We calculate the density of states near the Fermi level and density of 11 crystals that contain sulfur with PBE+D3(BJ), using the unnamed plane-wave code, and collect the values in the table below.

```
crystal,structure,DOS within 0.2 eV of the Fermi level (states/eV per atom),density (g/cm³)
MoSO,P4/nmm,0.57,5.920
VBiSe2S2,P3m1,0.55,6.197
Ti3Te2S4,P-3m1,0.41,4.835
TaNbSe3S,P3m1,0.85,7.240
PtReS4,P2/m,0.53,8.090
VInSe2S2,P3m1,0.58,5.245
NaGaS2,P-6m2,0.61,2.719
TaReSe3S,P3m1,0.71,9.027
GaAgSeS,P-6m2,0.39,5.127
PtWTe2S2,P-6m2,0.55,9.204
PtSeS,P-6m2,0.58,9.054
```

Across these crystals, knowing the density tells little about the density of states near the Fermi level. The highest density belongs to PtWTe2S2 (9.204 g/cm³), the lowest to NaGaS2 (2.719 g/cm³). For the 3 crystals that contain platinum, the mean density comes to 8.783 g/cm³. The remaining crystals average 5.789 g/cm³.